For 8 point defects in crystals that contain niobium, we calculated the change in volume per atom and distance to the site's neighbours with PET-MAD-S 1.6+D3(BJ), using UPET 0.3.1. The results are collected in the table below.

```
crystal   crystal structure                      defect  change in volume (%)  mean distance to neighbours (Å)
TaNbP4                   Cm  Hf-doped, cell of 36 atoms                   0.8                           2.7925
TaNbO5                   Pm                      10% Cl                   1.4                           2.4365
Ta3NbN4                Cmm2                     6.25% S                   2.9                           2.3356
NbS3                    P-1  Mo-doped, cell of 32 atoms                  -0.6                           2.5189
YNbO4                  P2/c  Sc-doped, cell of 24 atoms                  -2.5                           2.2739
NbP                  I4_1md  Hf-doped, cell of 36 atoms                   0.6                           2.5676
TaNbAsP                  Pc                      25% Se                   1.1                           2.6218
TaNb3Sb4                 Cm  Mo-doped, cell of 32 atoms                  -0.6                           2.7561
```

No clear tendency links the change in volume per atom to the distance to the site's neighbours in this table. Splitting the table helps here: 5 crystals contain tantalum, with a mean change in volume per atom of 1.1 %, while the other crystals average -0.8 %. At the top of the range in change in volume per atom sits Ta3NbN4 with 6.25% S with 2.9 %, and at the bottom Sc-doped YNbO4 with -2.5 %.